# Calculated effective electron mass and band gap of crystals of four elements

For 10 crystals of four elements, the effective electron mass and band gap were calculated with mBJ using VASP. The results are collected in the following table. Prior to these calculations, all structures were relaxed with PBEsol. The mean atomic mass listed in the table is not a result of the calculations but follows directly from the chemical formula.

```
crystal      structure  electron mass (mₑ)  mean atomic mass (u)  band gap (eV)
YScAl4N6            Pm                0.45                    27            2.3
Mg4GaCuO6         P2/m                0.54                    27            0.9
ZrSiN2O             Cm                1.92                    33            3.9
Zr2GeSnO8        I-42m                0.59                    42            3.9
Mg3HfSn2O9      P4/mmm                0.36                    42            3.0
Zr4Zn3SnO12       Im-3                1.02                    44            3.9
Hf2SiGeO8         Cmm2                0.78                    49            4.7
MgAg2GeS4         Ama2                0.32                    55            1.6
ZrHf4SnO12        I222                2.80                    62            6.2
KHf2BiO6        P4/mmm                0.61                    70            3.3
```

- As a rule, the crystals whose band gap is larger are also those whose effective electron mass is larger. The tendency is not without exceptions.
- The tendency does not hold for Mg3HfSn2O9 and Mg4GaCuO6: with 3.0 eV the band gap of Mg3HfSn2O9 is larger than the 0.9 eV of Mg4GaCuO6, while the effective electron mass of Mg3HfSn2O9, 0.36 mₑ, is smaller than that of Mg4GaCuO6, 0.54 mₑ.
- Dividing the table into the 4 crystals that contain zirconium and the remainder gives mean effective electron masses of 1.58 mₑ and 0.51 mₑ, respectively.